Crystals that contain thulium and their calculated net spin moment per atom outside the frozen 4f shells and volume per atom

This table holds calculated values of the net spin moment per atom outside the frozen 4f shells and volume per atom for 10 crystals that contain thulium, obtained with PBE in VASP. Unlike the other values, the mean atomic mass follows from the formula and requires no calculation.

| crystal | structure | net moment per atom, without frozen 4f (μB) | mean atomic mass (u) | volume per atom (Å³) |
|---|---|---|---|---|
| Tm2FeC4 | Ibam | 0.000 | 63.1 | 12.4 |
| TbTmCd2Ni8 | R3m | 0.001 | 85.2 | 14.3 |
| Tm2Mn12GaGe11 | P6mm | 0.885 | 71.8 | 14.4 |
| TmCo4C4 | P4_2/n | 0.001 | 50.3 | 9.8 |
| Tm6Mn6As17 | I-43m | 0.597 | 90.2 | 20.3 |
| Tm2MnC4 | Ibam | 0.121 | 63.0 | 12.6 |
| TmGa6Fe6 | Immm | 0.837 | 70.9 | 14.1 |
| Tm2NiSi3 | P6/mmm | 0.000 | 80.1 | 17.9 |
| NdTmV4Fe13 | R3m | 0.983 | 65.4 | 13.6 |
| TmCr5Cd | P6_3/mmc | 0.134 | 77.3 | 15.6 |

The volume per atom and the mean atomic mass largely go together: a larger volume per atom usually comes with a higher mean atomic mass. The tendency does not hold for TmCr5Cd and TbTmCd2Ni8. With 15.6 Å³ against 14.3 Å³, TmCr5Cd has the larger volume per atom, yet its mean atomic mass is lower: 77.3 u against 85.2 u. Splitting the table, we find a mean volume per atom of 11.6 Å³ for the 3 crystals that contain carbon and of 15.7 Å³ for the rest.